## Results for crystals that contain aluminium: effective hole mass, volume per atom, band gap and density

The following table gives calculated values of the effective hole mass, volume per atom, band gap and density for 9 crystals that contain aluminium. All calculations were carried out with PBEsol in SIESTA.

| crystal | structure | hole mass (mₑ) | volume per atom (Å³) | band gap (eV) | density (g/cm³) |
|---|---|---|---|---|---|
| Al2Ga3Sb3AsP | Cm | 0.110 | 25.97 | 0.38 | 4.7 |
| AlIn3P4 | Cm | 0.205 | 24.36 | 1.18 | 4.2 |
| Sc3AlGa4P8 | Fmm2 | 0.795 | 22.31 | 1.07 | 3.2 |
| AlAuS2 | I-42d | 0.511 | 20.67 | 0.98 | 5.8 |
| YScAlGaN4 | Cm | 0.410 | 11.10 | 1.04 | 5.4 |
| YScAl2N4 | Pmm2 | 0.417 | 10.72 | 0.71 | 4.7 |
| Al2InBN4 | P-42m | 0.544 | 10.33 | 2.06 | 4.7 |
| YAl2InO6 | Imm2 | 1.496 | 10.11 | 2.21 | 5.8 |
| ScAlO3 | C2/c | 0.893 | 9.45 | 3.96 | 4.2 |

Where the effective hole mass was larger, the volume per atom was mostly smaller. An exception was found in Sc3AlGa4P8 and YScAl2N4. Although the effective hole mass was larger for Sc3AlGa4P8 (0.795 mₑ) than for YScAl2N4 (0.417 mₑ), the volume per atom of Sc3AlGa4P8 was larger: 22.31 Å³ against 10.72 Å³. The values of the effective hole mass spanned the range between Al2Ga3Sb3AsP, with 0.110 mₑ, and YAl2InO6, with 1.496 mₑ.